**Project table of silicon-doped crystals with density of states near the Fermi level and substitution energy**

For this entry we calculated the density of states near the Fermi level and substitution energy of 10 silicon-doped crystals, using PBEsol as implemented in VASP.

| crystal | crystal structure | defect | DOS within 0.4 eV of the Fermi level (states/eV per atom) | substitution energy (eV) |
|---|---|---|---|---|
| HfNb2CN2 | P-3m1 | Si-doped, cell of 24 atoms | 0.355 | 3.02 |
| Al2PN | R-3m | Si-doped, cell of 28 atoms | 0.186 | 2.29 |
| Ga2SbP | P3m1 | Si-doped, cell of 36 atoms | 0.171 | 1.26 |
| B2PN | P3m1 | Si-doped, cell of 48 atoms | 0.040 | 1.22 |
| Al4CuPt3 | R3 | Si-doped, cell of 32 atoms | 0.250 | 1.05 |
| Sb | R-3m | Si-doped, +1.5% biaxial strain in the (0001) plane, cell of 32 atoms | 0.297 | 0.84 |
| Al4CuPt | I422 | Si-doped, cell of 24 atoms | 0.347 | 0.31 |
| Ti2Al9W | P4/mmm | Si-doped, cell of 24 atoms | 0.611 | 0.29 |
| V2AlC | P6_3/mmc | Si-doped, cell of 32 atoms | 0.547 | -0.25 |
| Cr3Ga | Pm-3n | Si-doped, cell of 32 atoms | 0.659 | -1.30 |

The substitution energy ranges from -1.30 eV for Si-doped Cr3Ga up to 3.02 eV for Si-doped HfNb2CN2. On the whole, the substitution energy goes down as the density of states near the Fermi level goes up. Expect some exceptions. Take Si-doped HfNb2CN2 (density of states near the Fermi level 0.355 states/eV per atom, substitution energy 3.02 eV) and Si-doped B2PN (density of states near the Fermi level 0.040 states/eV per atom, substitution energy 1.22 eV). The first has the higher density of states near the Fermi level, but its substitution energy is higher, which goes against the trend. Defects are neutral throughout, and each energy is for atoms exchanged with the pure elements.